Using SIESTA 5.4.2 with AM05, the Fermi velocity, density of states near the Fermi level and mean nearest-neighbour distance were calculated for 15 crystals of space group P4/mmm, and the results are collected below.

```
crystal  mean Fermi velocity (×10⁵ m/s)  DOS within 0.2 eV of the Fermi level (states/eV per atom)  mean nearest-neighbour distance (Å)
Hf2CN                              9.22                                                       0.21                                2.277
Zr2CN                              8.10                                                       0.25                                2.305
HgPd                               9.53                                                       0.29                                2.818
LiSc                               2.85                                                       1.19                                2.975
HfW                                4.85                                                       0.99                                2.784
TiPd                               3.88                                                       1.17                                2.747
In2TeS                             8.86                                                       0.38                                2.973
CrInCN                             3.45                                                       0.57                                2.226
Nb2CN                              8.37                                                       0.41                                2.207
CrMoN2                             3.81                                                       0.73                                2.090
NbW                                7.45                                                       0.64                                2.672
Ti2CN                              6.19                                                       0.30                                2.125
TiAlW2                             4.19                                                       0.67                                2.665
YHfRu2                             7.05                                                       0.39                                2.806
TiNb2Al                            2.68                                                       1.03                                2.795
```

The table shows Fermi velocity and density of states near the Fermi level moving in opposite directions: where the Fermi velocity is higher, the density of states near the Fermi level is mostly lower. The tendency does not hold for HfW compared with CrInCN. Although the Fermi velocity of HfW is higher, 4.85 ×10⁵ m/s as opposed to 3.45 ×10⁵ m/s, its density of states near the Fermi level of 0.99 states/eV per atom is higher than the 0.57 states/eV per atom of CrInCN. In terms of density of states near the Fermi level, LiSc (1.19 states/eV per atom) and Hf2CN (0.21 states/eV per atom) mark the two ends of the range.